For 12 crystals of three elements, we worked out the shear modulus, longitudinal speed of sound and minimum direct gap. The method was LDA, and the program was CP2K. The table shows the values.

| crystal | structure | shear modulus (GPa) | longitudinal speed of sound (km/s) | minimum direct gap (eV) |
|---|---|---|---|---|
| Cd4HgTe5 | R3m | 15.1 | 3.21 | 0.27 |
| ZnCd2Te3 | P3m1 | 17.6 | 3.46 | 0.71 |
| Cd2TeSe | P-4m2 | 15.5 | 3.47 | 0.34 |
| Zn2TeSe | P3m1 | 27.5 | 4.15 | 0.43 |
| Al2InSb3 | Imm2 | 28.8 | 4.31 | 0.96 |
| Al4Sb3As | P-43m | 34.4 | 4.99 | 1.09 |
| Al3As2P | I-4m2 | 44.9 | 6.42 | 1.79 |
| ScSbO4 | I4_1/amd | 41.0 | 6.52 | 2.19 |
| PNO | I2_12_12_1 | 54.2 | 6.68 | 5.63 |
| Al3P2N | I-4m2 | 59.2 | 8.38 | 0.85 |
| ZnSiN2 | R-3m | 130.5 | 8.52 | 2.85 |
| ScAl3N4 | P-43m | 83.6 | 9.36 | 3.67 |

- Crystals with a larger minimum direct gap mostly have a higher longitudinal speed of sound as well. This is a trend, not a strict rule.
- Al3As2P and Al3P2N go against this trend. The minimum direct gap of Al3As2P is larger (1.79 eV against 0.85 eV). But its longitudinal speed of sound is lower (6.42 km/s against 8.38 km/s).
- The same happens with PNO and ZnSiN2. PNO has a larger minimum direct gap than ZnSiN2, 5.63 eV compared with 2.85 eV. Its longitudinal speed of sound is lower, though: 6.68 km/s compared with 8.52 km/s.
- 4 crystals in the table contain nitrogen. Their mean minimum direct gap is 3.25 eV. The other crystals have a mean minimum direct gap of 0.97 eV.